The following mean nearest-neighbour distance, formation energy, minimum direct gap and density of 9 crystals that contain indium were calculated with VASP at the rev-vdW-DF2 level.

```
crystal       structure  mean nearest-neighbour distance (Å)  formation energy (eV/atom)  minimum direct gap (eV)  density (g/cm³)
Ga3InTe4           P3m1                               2.6417                       -0.30                    0.158            5.424
GaIn3Se2S2          R3m                               2.5664                       -0.54                    0.329            4.912
In2TeSe            C2/m                               2.7852                       -0.37                    0.549            6.153
InGe2BiTe5         P3m1                               2.9849                       -0.17                    0.618            6.769
AlGa4InN6          P3m1                               1.9573                       -0.62                    0.863            5.786
Mg2In2Te2Se3      P-3m1                               2.6781                       -0.74                    1.129            4.976
In2SeS               Cm                               2.6155                       -0.54                    1.223            5.592
Mg2In2Te2S3       P-3m1                               2.5824                       -0.86                    1.259            4.423
GaInS2               Cm                               2.4176                       -0.63                    1.688            4.653
```

The formation energy ranges from -0.86 eV/atom for Mg2In2Te2S3 to -0.17 eV/atom for InGe2BiTe5. A higher formation energy generally goes with a higher density across these crystals.

Ga3InTe4 and AlGa4InN6 go against this tendency: Ga3InTe4 has the higher formation energy (-0.30 eV/atom against -0.62 eV/atom), yet its density is lower (5.424 g/cm³ against 5.786 g/cm³). Averaged over the 4 crystals that contain sulfur, the formation energy is -0.64 eV/atom, compared with -0.44 eV/atom for the rest.